# Calculated band gaps for a set of crystals that contain cadmium

Below are r2SCAN values of band gaps for 9 crystals that contain cadmium, obtained with VASP 6.6.1. Before these calculations, each structure was relaxed with PBE. Unlike the other columns, the mean atomic mass is fixed by the formula alone.

\begin{tabular}{lrr}
\hline
crystal & band gap (eV) & mean atomic mass (u) \\
\hline
Zr4AlCdC2 (P-6m2) & 0.0 & 66.04 \\
MnCdTeSe (P3m1) & 0.5 & 93.48 \\
Cd3CoAgPt3 (P4mm) & 0.0 & 136.16 \\
ZnCdSn2O6 (R3) & 1.7 & 51.12 \\
Cd8Te3Se5 (Cm) & 0.9 & 104.81 \\
ZnCd5SeS5 (P3m1) & 1.2 & 72.23 \\
TmCd (CsCl type) & 0.0 & 140.67 \\
Mg2Zn3CdO6 (P3m1) & 1.8 & 37.76 \\
ZnCdO2 (R3m) & 0.3 & 52.45 \\
\hline
\end{tabular}

Where the mean atomic mass is higher, the band gap is usually smaller. Compared with Zr4AlCdC2, Cd8Te3Se5 has a higher mean atomic mass, 104.81 u against 66.04 u, but a larger band gap, 0.9 eV against 0.0 eV.